This report covers 13 crystals of space group I4/mmm. Their effective electron mass, volume per atom and formation energy were obtained from PBEsol calculations carried out in GPAW 26.7.0 and are given in the following table.

| crystal | electron mass (mₑ) | volume per atom (Å³) | formation energy (eV/atom) |
|---|---|---|---|
| K6SeS2 | 0.341 | 33.88 | -1.0860 |
| Cs2CdSnBr2Cl4 | 0.285 | 32.25 | -1.4753 |
| Cs2Cd2Br5Cl | 0.158 | 32.05 | -1.4108 |
| Cs2AlInBr2Cl4 | 0.381 | 31.40 | -1.5985 |
| Na4Li2CdBr8 | 0.378 | 25.75 | -1.5324 |
| SrS2 | 0.909 | 25.19 | -1.3445 |
| Na6SeS2 | 0.261 | 23.89 | -1.0645 |
| LuYCl2F4 | 0.997 | 23.77 | -3.4607 |
| Cs2SiCl2F4 | 0.505 | 22.46 | -2.6622 |
| Cs2MnF4 | 0.430 | 19.39 | -2.5514 |
| Sr2Mg3As2O2 | 0.295 | 18.48 | -1.7091 |
| Rb2MnF4 | 0.480 | 17.56 | -2.5434 |
| Bi2SO2 | 0.185 | 17.33 | -1.0261 |

The table shows a tendency for the formation energy to decrease as the effective electron mass increases, though not without exceptions. SrS2 and Sr2Mg3As2O2 form an exception: the larger effective electron mass belongs to SrS2 (0.909 mₑ, compared with 0.295 mₑ), whereas its formation energy (-1.3445 eV/atom) is higher than that of Sr2Mg3As2O2 (-1.7091 eV/atom). The 4 crystals that contain fluorine have a mean effective electron mass of 0.603 mₑ, compared with 0.355 mₑ for the others.